Using WC in GPAW, band gap and ionisation energy were calculated for 9 films with (001) faces, and the table gives the results. All structures come from an earlier relaxation with r2SCAN, a different method.

```
crystal      crystal structure    film  band gap (eV)  ionisation energy (eV)
CsReO4(001)           I4_1/amd  14.7 Å            4.2                     7.4
PbS(001)             rock salt   6.0 Å            1.7                     4.5
MgGeO3(001)               Pnma   5.0 Å            2.3                     6.2
GeO2(001)             P4_12_12  18.0 Å            2.2                     8.0
TiO2(001)                 Pnma   9.0 Å            2.4                     6.6
PbSe(001)            rock salt   9.2 Å            0.8                     4.5
BeO(001)              P4_2/mnm  13.4 Å            5.6                     7.0
Li4HN(001)              I4_1/a   9.8 Å            1.0                     2.4
YAsO4(001)              I4_1/a  11.1 Å            3.9                     7.3
```

A tendency is clear: where the band gap is larger, the ionisation energy is mostly higher too. Against the trend, the ionisation energy of BeO(001) (7.0 eV) is lower than that of GeO2(001) (8.0 eV), even though the band gap of BeO(001) is larger, 5.6 eV against 2.2 eV.

The 6 crystals that contain oxygen have a mean band gap of 3.4 eV, the others one of 1.2 eV. At the top of the range, BeO(001) reaches a band gap of 5.6 eV. At the bottom stands PbSe(001) with 0.8 eV.